# Current results on mean nearest-neighbour distance and surface energy for films that contain rhodium

Below are the mean nearest-neighbour distance and surface energy for 13 films that contain rhodium. I obtained every value from PET-MAD-S 1.6 calculations run in UPET 0.3.1.

| crystal | crystal structure | film | mean nearest-neighbour distance (Å) | surface energy (J/m²) |
|---|---|---|---|---|
| TiRh(11-20) | WC type | 7.1 Å | 2.56 | 2.2 |
| Al2RhIr(110) | P4/mmm | 8.4 Å | 2.54 | 2.2 |
| RhGe(100) | Pnma | 5.7 Å | 2.41 | 2.0 |
| Zr2Rh(101) | I4/mcm | 6.3 Å | 2.68 | 1.9 |
| ThRh2Si2(100) | I4/mmm | 4.1 Å | 2.41 | 1.9 |
| Rh2IrSn(100) | I4/mmm | 7.9 Å | 2.68 | 1.9 |
| NiRhAs(100) | P4/nmm | 12.4 Å | 2.35 | 1.6 |
| LaRhO3(001) | Pnma | 5.4 Å | 2.07 | 1.5 |
| YRh(110) | CsCl type | 14.4 Å | 2.88 | 1.4 |
| ThRhSi3(100) | I4mm | 4.2 Å | 2.52 | 1.3 |
| Rh3Te4(001) | C2/m | 11.8 Å | 2.59 | 1.1 |
| RhPb(10-11) | P6/mmm | 4.3 Å | 2.68 | 1.0 |
| Cs4CuRhC4(11-20) | P-3m1 | 11.2 Å | 2.13 | 0.2 |

Knowing the mean nearest-neighbour distance of a crystal here tells me little about its surface energy. The mean nearest-neighbour distance of TiRh(11-20), 2.56 Å, is close to that of Rh3Te4(001), 2.59 Å. The surface energy is not, since I get 2.2 J/m² and 1.1 J/m².